I used VASP 6.6.1 with rev-vdW-DF2 to calculate the substitution energy, change in volume per atom and distance to the site's neighbours for 10 cadmium-doped crystals. The table gives the values I obtained.

```
crystal      crystal structure                      defect  substitution energy (eV)  change in volume (%)  mean distance to neighbours (Å)
Sb2Te3                    R-3m  Cd-doped, cell of 35 atoms                    −0.177                 −1.36                           3.0749
AuGe2SbTe5                P3m1  Cd-doped, cell of 36 atoms                    −0.429                 −0.62                           3.0654
GeSb2Te3S                  R3m  Cd-doped, cell of 28 atoms                    −0.263                 −0.95                           3.0498
InSiTe3                  P-31m  Cd-doped, cell of 30 atoms                     0.449                 −0.76                           3.0468
GeSb2Te2Se2                R3m  Cd-doped, cell of 28 atoms                    −0.457                 −1.22                           2.8736
PtSe2                CdI2 type  Cd-doped, cell of 27 atoms                     0.567                  1.29                           2.7479
GaIn2SeS3                 P3m1  Cd-doped, cell of 28 atoms                    −0.717                 −0.89                           2.7133
GaBP2                      R3m  Cd-doped, cell of 28 atoms                     1.756                  0.98                           2.4160
Bi2BrClO2                 P4mm  Cd-doped, cell of 24 atoms                     2.118                 −0.79                           2.3791
SnO                     P4/nmm  Cd-doped, cell of 32 atoms                     1.062                 −1.59                           2.3272
```

I also checked whether the change in volume per atom depends on the substitution energy, but the values in the table show no clear link. I found the largest change in volume per atom for Cd-doped PtSe2, at 1.29 %, while the smallest belongs to Cd-doped SnO, at −1.59 %. The defects are neutral, and their energies are for atoms exchanged with the pure elements.